**Crystals with the hcp structure compared by volume per atom and lattice parameter c**

Below you'll find volume per atom and lattice parameter c for 13 crystals with the hcp structure. These are calculated values (r2SCAN, run in VASP 6.6.1).

```
crystal  volume per atom (Å³)  c (Å)
Zr                      23.50   5.16
V                       13.66   4.66
Sr                      57.03   7.17
Gd                      33.80   5.90
Nb                      18.52   5.24
Ta                      18.55   5.12
Na                      37.21   6.21
Ag                      17.37   4.74
Mo                      16.03   4.93
Ce                      24.71   6.00
Mg                      22.42   5.15
Hf                      22.23   5.03
Pd                      15.05   4.63
```

Going up in lattice parameter c, the volume per atom mostly goes up as well: a larger lattice parameter c tends to come with a larger volume per atom. It doesn't hold for Nb and Mg. With 5.24 Å against 5.15 Å, Nb has the larger lattice parameter c of the two, yet its volume per atom (18.52 Å³) is smaller than that of Mg (22.42 Å³). Sr has the largest volume per atom in the table (57.03 Å³), and V has the smallest volume per atom (13.66 Å³).